For 13 crystals of 5 elements we calculated the band gap, effective electron mass and mean nearest-neighbour distance with PBEsol, running GPAW 26.7.0, and the results are summarised below. The mean atomic mass column is derived from the formula and is not a result of the runs.

```
crystal         structure  band gap (eV)  mean atomic mass (u)  electron mass (mₑ)  mean nearest-neighbour distance (Å)
Al3B3SbP2N3          P31m           0.52                 28.26               0.285                                 1.79
ZrSiGeSnO8             Pm           1.84                 36.55               0.363                                 1.91
BaMgZrTiO6          F-43m           1.53                 39.67               0.347                                 2.14
ZrSiGePbO8             P2           1.65                 43.93               0.355                                 1.89
LuScAlInO6             R3           3.54                 45.77               0.418                                 2.00
Li2MgSnSe2S2           Pc           2.08                 47.37               0.331                                 2.44
CrAgMoBiO8            I-4           1.25                 49.40               1.651                                 1.84
HfSiGePbO8             P2           1.59                 51.20               0.311                                 1.89
BaSrTiPbO6             Cm           1.69                 57.60               0.399                                 2.11
CsKInAgCl6       P4_2/mmc           0.74                 60.74               0.261                                 2.74
Cs4NaLiSb2Cl12     I4/mmm           1.02                 61.52               0.224                                 2.82
CsRbAgSbCl6         F-43m           1.08                 66.07               0.349                                 2.85
Rb2CaSnIBr5          Pmmm           0.97                 85.61               0.198                                 3.09
```

Crystals with a larger effective electron mass tend to have a larger band gap as well. Not every pair fits. CrAgMoBiO8 has an effective electron mass of 1.651 mₑ and Li2MgSnSe2S2 one of 0.331 mₑ, yet the band gap of CrAgMoBiO8 (1.25 eV) is smaller than that of Li2MgSnSe2S2 (2.08 eV). CsRbAgSbCl6 and HfSiGePbO8 go against the tendency too. Although the effective electron mass of CsRbAgSbCl6 (0.349 mₑ) is larger than that of HfSiGePbO8 (0.311 mₑ), the band gap of CsRbAgSbCl6 (1.08 eV) is smaller than that of HfSiGePbO8 (1.59 eV). CrAgMoBiO8 has the largest effective electron mass in the table (1.651 mₑ), and Rb2CaSnIBr5 the smallest effective electron mass (0.198 mₑ). Of the crystals listed, 3 contain silver. Their mean effective electron mass is 0.754 mₑ, compared with 0.323 mₑ for the rest.